## Calculated degrees of spin polarisation near the Fermi level of crystals that contain selenium

For 7 crystals that contain selenium, the table gives degrees of spin polarisation near the Fermi level as calculated with WC in Quantum ESPRESSO. Relaxation of the structures was done separately, with PBEsol. Mean atomic masses are taken from the formulas, not from the calculations.

```
crystal     structure  degree of spin polarisation (%)  mean atomic mass (u)
Li2CrSe2        P-4m2                           100.00                 44.76
Ba2NiMoSe6      Fm-3m                            19.45                 90.31
Li2VSe2         P-4m2                            98.18                 44.55
BaCoSeO          Cmcm                            70.89                 72.81
FeCuTeSe          R3m                            24.43                 81.49
Li2CoSe2        P-4m2                            26.36                 46.15
CoPbSeO          Cmcm                            69.80                 90.28
```

A higher degree of spin polarisation near the Fermi level tends to go with a lower mean atomic mass. One exception is Li2CrSe2. Its degree of spin polarisation near the Fermi level is higher than that of Li2VSe2, 100.00 % against 98.18 %, but its mean atomic mass is higher, 44.76 u against 44.55 u. The highest degree of spin polarisation near the Fermi level in the table belongs to Li2CrSe2, 100.00 %, the lowest to Ba2NiMoSe6, 19.45 %.